The numbers below are calculated, not measured. They give maximum shift of a host atom, outward shift of the neighbours, density of states near the Fermi level and defect formation energy for 11 point defects in crystals that contain gold, from r2SCAN runs in the unnamed plane-wave code.

```
crystal     crystal structure                                                                  defect  max. shift of a host atom (Å)  mean outward shift of neighbours (Å)  DOS within 0.4 eV of the Fermi level (states/eV per atom)  defect formation energy (eV)
Zr2Al3Au                 R-3m                                            Au vacancy, cell of 47 atoms                          0.102                                 -0.08                                                      0.724                          3.04
Ni4CuAuSn2               R-3m                                     Ni-on-Sn antisite, cell of 32 atoms                          0.269                                 -0.07                                                      0.652                          1.25
Ca2AgAuSb4              P-4m2                                            Au vacancy, cell of 31 atoms                          0.105                                 -0.05                                                      0.505                          0.91
Hf2Au                  I4/mmm  Au vacancy, −0.75% biaxial strain in the (001) plane, cell of 26 atoms                          0.036                                 -0.02                                                      0.479                          0.93
ThAl2Au2               P4/nmm                              Au vacancy (4-fold site), cell of 29 atoms                          0.144                                 -0.14                                                      0.438                          2.02
CoAu5Sn6                P-3m1                              Au vacancy (site 3 of 3), cell of 35 atoms                          0.114                                 -0.10                                                      0.429                          0.96
AuSn4                    C2/c                                            Au vacancy, cell of 29 atoms                          0.272                                 -0.18                                                      0.408                          0.94
BaAu5                  P6/mmm                              Au vacancy (6-fold site), cell of 35 atoms                          0.126                                 -0.06                                                      0.380                          0.62
Cu5AuSn2                 Amm2                                            Au vacancy, cell of 31 atoms                          0.237                                 -0.09                                                      0.277                          0.38
In2Ag3Au3                Pmm2             Ag-on-Au antisite (next to 6 Ag and 6 Au), cell of 32 atoms                          0.028                                  0.00                                                      0.276                         -0.03
AuO                      C2/c                              Au vacancy (next to 2 O), cell of 31 atoms                          0.073                                  0.01                                                      0.166                          0.42
```

Outward shift of the neighbours and maximum shift of a host atom tend to go opposite ways. Where the outward shift of the neighbours is larger, the maximum shift of a host atom is usually smaller. It doesn't hold for every pair. The Ni-on-Sn antisite in Ni4CuAuSn2 has an outward shift of the neighbours of -0.07 Å and the Au vacancy in CoAu5Sn6 one of -0.10 Å. Still, the maximum shift of a host atom of the Ni-on-Sn antisite in Ni4CuAuSn2 (0.269 Å) is larger than that of the Au vacancy in CoAu5Sn6 (0.114 Å).